## Calculated distance to the site's neighbours, substitution energy and change in volume per atom for point defects in crystals that contain cadmium

I ran PBEsol calculations in VASP for 9 point defects in crystals that contain cadmium, and the table collects the resulting distance to the site's neighbours, substitution energy and change in volume per atom.

```
crystal     crystal structure                                                              defect  mean distance to neighbours (Å)  substitution energy (eV)  change in volume (%)
Zn3CdSeS3                P3m1  Al-doped, +3% biaxial strain in the (0001) plane, cell of 32 atoms                            2.343                      0.56                 0.528
Cd3HgS4                  Amm2                                          Ag-doped, cell of 32 atoms                            2.473                      0.96                -0.976
ZnCd4Se2S3                R3m                                           P-doped, cell of 30 atoms                            2.474                      2.26                -0.181
CdHg4Te5                  R3m                                           S-doped, cell of 30 atoms                            2.598                      0.09                -1.954
CdCu2SiSe4                I-4                                          In-doped, cell of 32 atoms                            2.662                      0.99                 1.108
Cd4TeS3                  P3m1                                          Sb-doped, cell of 32 atoms                            2.693                      2.09                 1.640
CdHg3Te4                P-43m                                          Li-doped, cell of 32 atoms                            2.705                     -0.35                -1.407
CdHg2Te2Se               P3m1                                          Sb-doped, cell of 24 atoms                            2.724                      0.95                 1.015
CdPt3              Cu3Au type                                          As-doped, cell of 32 atoms                            2.788                      0.18                -0.435
```

If you compare changes in volume per atom and substitution energies, the crystals with the larger changes in volume per atom mostly also have the higher substitution energies. The trend does not hold everywhere. Al-doped Zn3CdSeS3 has a larger change in volume per atom than Ag-doped Cd3HgS4 (0.528 % vs. -0.976 %), and still its substitution energy (0.56 eV) is lower than that of Ag-doped Cd3HgS4 (0.96 eV). Among the crystals, 4 contain sulfur. Their average substitution energy is 1.47 eV, against 0.37 eV for the rest of the table.